Calculations with MACE-MPA-0, run in MACE 0.3.16, provide the bulk modulus and Young's modulus of the 7 crystals that contain sulfur listed below. The mean atomic mass is not a result of the calculations but follows directly from the chemical formula.

```json
[
  {"crystal": "Zn5Te2SeS2", "structure": "C222_1", "bulk modulus (GPa)": 52.19, "Young's modulus (GPa)": 58.23, "mean atomic mass (u)": 72.52},
  {"crystal": "InCuSO", "structure": "Pmm2", "bulk modulus (GPa)": 64.43, "Young's modulus (GPa)": 50.24, "mean atomic mass (u)": 56.61},
  {"crystal": "TiNbS4", "structure": "P-4m2", "bulk modulus (GPa)": 105.21, "Young's modulus (GPa)": 31.56, "mean atomic mass (u)": 44.84},
  {"crystal": "CdHg2S3", "structure": "P3m1", "bulk modulus (GPa)": 49.46, "Young's modulus (GPa)": 40.44, "mean atomic mass (u)": 101.63},
  {"crystal": "Mg6Cd2Hg2TeSeS8", "structure": "Pm", "bulk modulus (GPa)": 47.60, "Young's modulus (GPa)": 42.27, "mean atomic mass (u)": 61.74},
  {"crystal": "MgMnSO", "structure": "Cm", "bulk modulus (GPa)": 87.63, "Young's modulus (GPa)": 57.69, "mean atomic mass (u)": 31.83},
  {"crystal": "Zn4Hg4Te3SeS4", "structure": "P3m1", "bulk modulus (GPa)": 46.10, "Young's modulus (GPa)": 45.04, "mean atomic mass (u)": 103.37}
]
```

A higher mean atomic mass is usually accompanied by a lower bulk modulus in this table. An exception is Zn5Te2SeS2 compared with Mg6Cd2Hg2TeSeS8. Its mean atomic mass is higher: 72.52 u versus 61.74 u. Its bulk modulus is higher: 52.19 GPa versus 47.60 GPa.